Crystals of three elements: minimum direct gap, density and formation energy

We report calculated minimum direct gap, density and formation energy for 10 crystals of three elements. Calculations used PBE in VASP.

| crystal | structure | minimum direct gap (eV) | density (g/cm³) | formation energy (eV/atom) |
|---|---|---|---|---|
| Mg2CdAs2 | P-3m1 | 0.19 | 4.568 | −0.38 |
| Cd5Te4S | R3m | 0.26 | 5.378 | −0.46 |
| CdPb4Se5 | I-4m2 | 0.81 | 5.759 | −0.42 |
| Zn3TeSe2 | Imm2 | 0.90 | 5.231 | −0.61 |
| Ga4N3F3 | C2 | 1.13 | 5.582 | −1.06 |
| Al3SbAs2 | Imm2 | 1.15 | 3.808 | −0.36 |
| Mg2Zn3Te5 | R3m | 1.23 | 4.655 | −0.61 |
| MgSnO3 | I4/mcm | 1.69 | 5.193 | −1.74 |
| ZrTiO4 | P2_1/m | 2.81 | 5.026 | −3.19 |
| ScTaO4 | P2_1 | 3.21 | 7.181 | −3.16 |

The formation energy ranges from −3.19 eV/atom for ZrTiO4 to −0.36 eV/atom for Al3SbAs2. The data show a general trend of formation energy falling with increasing minimum direct gap. Compared with Cd5Te4S, Al3SbAs2 has a larger minimum direct gap (1.15 eV against 0.26 eV), while its formation energy is higher (−0.36 eV/atom against −0.46 eV/atom). Crystals that contain oxygen (3 in total) show a mean formation energy of −2.70 eV/atom, compared with −0.56 eV/atom for the others.